Results for crystals that contain thorium: formation energy and mean nearest-neighbour distance

The table below gives the formation energy and mean nearest-neighbour distance of 14 crystals that contain thorium, all calculated with MACE-MPA-0 in MACE.

| crystal | structure | formation energy (eV/atom) | mean nearest-neighbour distance (Å) |
|---|---|---|---|
| ThPS | P4/nmm | −1.563 | 2.856 |
| ThPSe | P4/nmm | −1.441 | 2.954 |
| Th2FeN3 | Immm | −1.346 | 2.155 |
| ThNi2P2 | P4/nmm | −1.031 | 2.465 |
| ThAlIr | P-62m | −0.966 | 2.812 |
| Th3HfPd12 | P-3m1 | −0.924 | 2.885 |
| ThSb | rock salt | −0.915 | 3.187 |
| ThPdSn | half-Heusler | −0.904 | 2.950 |
| ThInIr | P-62m | −0.760 | 2.912 |
| ThPd2H2 | P6/mmm | −0.555 | 1.998 |
| Th2InH4 | I4/mcm | −0.518 | 2.261 |
| ThInNi | P-62m | −0.485 | 2.862 |
| ThAl3 | P6_3/mmc | −0.416 | 2.851 |
| ThIr5 | P6/mmm | −0.410 | 2.741 |

ThIr5 has the highest formation energy in the table, at −0.410 eV/atom, and ThPS the lowest, at −1.563 eV/atom. As far as this table goes, knowing the mean nearest-neighbour distance of a crystal tells you little about its formation energy. Averaged over the 3 crystals that contain phosphorus, the formation energy is −1.345 eV/atom. For the others it is −0.745 eV/atom. Compare ThPS and ThInNi: nearly equal in mean nearest-neighbour distance (2.856 Å, 2.862 Å), yet clearly apart in formation energy (−1.563 eV/atom, −0.485 eV/atom).